Using PBE+D3(BJ) as implemented in GPAW, we computed the density and volume per atom of 15 crystals of three elements. The table below summarizes these values. The mean atomic mass in the table is not a calculated result, but follows directly from the chemical formula.

| crystal | structure | mean atomic mass (u) | density (g/cm³) | volume per atom (Å³) |
|---|---|---|---|---|
| InB3N4 | Pmm2 | 25.4 | 3.820 | 11.046 |
| AlGa2N3 | P3m1 | 34.7 | 5.030 | 11.470 |
| B3SbN4 | Pmm2 | 26.3 | 3.400 | 12.834 |
| ZnSnN2 | P3m1 | 53.0 | 6.459 | 13.632 |
| ReWS4 | P-3m1 | 83.0 | 8.073 | 17.083 |
| TaW3S8 | Pmm2 | 82.4 | 7.753 | 17.652 |
| ZrMoS4 | Cm | 52.6 | 4.655 | 18.754 |
| HfSn3S8 | P-3m1 | 65.9 | 4.894 | 22.370 |
| AlBiS3 | P3m1 | 66.4 | 4.665 | 23.646 |
| Mg2SeS | P-4m2 | 39.9 | 2.765 | 23.969 |
| InCuSe2 | P-4m2 | 84.1 | 5.718 | 24.416 |
| ZrSnSe4 | C2/m | 87.6 | 5.805 | 25.069 |
| YMoSe3 | P3m1 | 84.4 | 5.474 | 25.586 |
| In3SbAs2 | P3m1 | 102.7 | 5.609 | 30.400 |
| ZnCdTe2 | R3m | 108.2 | 5.551 | 32.381 |

In general, the mean atomic mass is higher where the volume per atom is larger, although the trend is not strict. The trend does not hold for Mg2SeS and ReWS4. Although the volume per atom of Mg2SeS, 23.969 Å³, is larger than that of ReWS4, 17.083 Å³, its mean atomic mass is lower, at 39.9 u against 83.0 u. The volume per atom of Mg2SeS (23.969 Å³) is close to that of InCuSe2 (24.416 Å³), whereas their mean atomic mass is clearly different (39.9 u and 84.1 u). Of all the entries, ZnCdTe2 reaches the largest volume per atom, 32.381 Å³, whereas InB3N4 shows the smallest, 11.046 Å³.